### Density and volume per atom: results for crystals that contain indium

Below are 9 crystals that contain indium with their density and volume per atom. We computed them with PBEsol, using the unnamed plane-wave code. Unlike the other columns, the mean atomic mass follows directly from the formula.

```
crystal	structure	mean atomic mass (u)	density (g/cm³)	volume per atom (Å³)
Ga3InC6N12	R3	25.6	3.530	12.06
In2O3	P-3m1	55.5	7.474	12.34
Al4GaIn7N12	P3m1	47.9	5.942	13.38
GaIn3Sb2N2	Pm	85.7	6.413	22.19
GdIn3	Cu3Au type	125.4	8.657	24.06
AlInAsP	R3m	61.9	4.273	24.06
LuInTe2	I4/mcm	136.2	7.305	30.97
Ba10Al10InPb	Pmm2	89.3	4.738	31.30
InPb4Te5	I4/mmm	158.2	8.033	32.70
```

The density is highest for GdIn3, with 8.657 g/cm³, and lowest for Ga3InC6N12, with 3.530 g/cm³. Where the mean atomic mass is higher, the density is usually higher too. Ba10Al10InPb is an exception. Its mean atomic mass is higher than that of In2O3 (89.3 u against 55.5 u), but its density is lower (4.738 g/cm³ against 7.474 g/cm³). For Ba10Al10InPb, the volume per atom is 31.30 Å³. For In2O3, it is 12.34 Å³. Because density is mean atomic mass divided by volume per atom, this extra room makes Ba10Al10InPb the less dense one despite its heavier atoms. Of the crystals, 3 contain aluminium. Their mean density is 4.984 g/cm³, against 6.902 g/cm³ for the others.